## Table of calculated formation energy, elastic constant C13, effective hole mass and Young's modulus: crystals of three elements

The table below lists the formation energy, elastic constant C13, effective hole mass and Young's modulus of 8 crystals of three elements. All values were calculated with r2SCAN in VASP 6.6.1.

```
crystal   structure  formation energy (eV/atom)  C13 (GPa)  hole mass (mₑ)  Young's modulus (GPa)
K4CdP2         R-3m                     -0.4661       8.30            2.37                   22.5
KTlI2         P-3m1                     -1.3303      11.26            1.17                   15.3
KTlCl2        P-3m1                     -1.6682      16.28            1.31                   21.0
ScTlSe2        R-3m                     -1.4630      30.18            0.26                   70.8
AlIn4Sb5      I-4m2                     -0.2349      35.06            0.06                   62.0
AgGaS2        I-42d                     -0.6388      60.32            0.53                   55.5
B2SbAs        P-4m2                      0.1754      62.33            0.22                  249.5
TiCdN2        I-42d                     -0.8911     130.51            0.98                  133.7
```

In most cases, a higher Young's modulus goes together with a higher elastic constant C13. One exception: ScTlSe2 has a higher Young's modulus than AgGaS2 (70.8 GPa against 55.5 GPa), while the elastic constant C13 of ScTlSe2 is lower (30.18 GPa against 60.32 GPa). The highest Young's modulus in the table belongs to B2SbAs (249.5 GPa), and the lowest belongs to KTlI2 (15.3 GPa).